Films that contain manganese: work function and maximum atomic spin moment

This table contains 8 films that contain manganese with their work function and maximum atomic spin moment, calculated with RPBE in SIESTA. Before the property calculations, each structure was relaxed with PBEsol.

| crystal | crystal structure | film | work function (eV) | max. spin moment of an atom (μB) |
|---|---|---|---|---|
| Mn2Fe3(001) | Fmmm | 9.9 Å | 4.5 | 2.38 |
| Mn2FeSn(100) | Ama2 | 4.2 Å | 4.1 | 3.56 |
| MnInNi2(110) | Heusler | 4.2 Å | 4.1 | 3.91 |
| MnFePdSi(110) | F-43m | 4.1 Å | 4.1 | 3.91 |
| Mn3Sn(0001) | P6_3/mmc | 6.4 Å | 4.1 | 2.69 |
| Mn2CdSi(110) | P4/mmm | 7.7 Å | 4.0 | 2.97 |
| Mn2Sb(100) | P4/nmm | 9.7 Å | 3.8 | 3.84 |
| Mn2Fe2Co(100) | C2/m | 17.2 Å | 3.5 | 3.35 |

The values of maximum atomic spin moment give no clear indication of work function here.